The table below lists the effective electron mass, band gap and effective hole mass of 20 crystals of three elements, as calculated with PBEsol in SIESTA 5.4.2. Structural relaxation was carried out earlier with HSE06, and the relaxed structures served as input for these calculations. The mean atomic mass listed here is derived from the formula, not computed by the workflow.

```
crystal                     electron mass (mₑ)  band gap (eV)  mean atomic mass (u)  hole mass (mₑ)
Sr2MgSb2 (Cmc2_1)                        0.270           0.94                 88.61            0.46
Li3VTe4 (P-43m)                          1.833           0.87                 72.77            1.09
ScInS2 (P6_3/mmc)                        0.394           0.40                 55.97            0.29
LuNbO4 (I4_1/a)                          1.998           3.74                 55.31            2.00
Ba8S7O (P-3m1)                           0.490           1.87                 83.69            0.45
ScNbO4 (I4_1/a)                          1.714           3.36                 33.64            1.76
Ba3SnO4 (Amm2)                           1.069           1.54                 74.34            0.69
Ag2WO4 (spinel)                          0.682           1.59                 66.23            2.23
YVO4 (I4_1/amd)                          1.059           2.96                 33.97            4.15
MgZnSe2 (I-42d)                          0.141           2.00                 61.91            0.36
Sr3Al2O6 (I4/mmm)                        0.531           1.97                 37.53            1.06
MgZn3Se4 (Cc)                            0.120           1.63                 67.04            0.35
RbPbBr3 (cubic perovskite)               0.200           1.59                106.48            0.15
SrSiO3 (cubic perovskite)                0.442           2.86                 32.74            0.84
HfCu2Se3 (C2/m)                          0.967           0.65                 90.42            0.47
Si2N2O (Cmc2_1)                          0.519           5.15                 20.04            2.04
NbBiO4 (I4_1/a)                          0.935           2.87                 60.98            1.29
CsPbBr3 (cubic perovskite)               0.204           1.62                115.96            0.15
Ba4SO3 (Cmce)                            0.487           2.01                 78.67            0.62
ZnSiN2 (Pna2_1)                          0.351           3.60                 30.37            1.12
```

Across the table, crystals with a higher mean atomic mass mostly have a smaller band gap, although the link is not strict. Not every pair fits the tendency. The mean atomic mass of Ba8S7O (83.69 u) is higher than that of ScInS2 (55.97 u), but the band gap of Ba8S7O, 1.87 eV, is larger than the 0.40 eV found for ScInS2. The tendency is broken by CsPbBr3 and Li3VTe4 as well, since CsPbBr3 has the higher mean atomic mass (115.96 u against 72.77 u) while its band gap, 1.62 eV, is larger than the 0.87 eV of Li3VTe4. Among all entries, Si2N2O shows the largest band gap and ScInS2 the smallest band gap, with values of 5.15 eV and 0.40 eV respectively.

Calculations with PBEsol usually give band gaps that are smaller than the measured ones.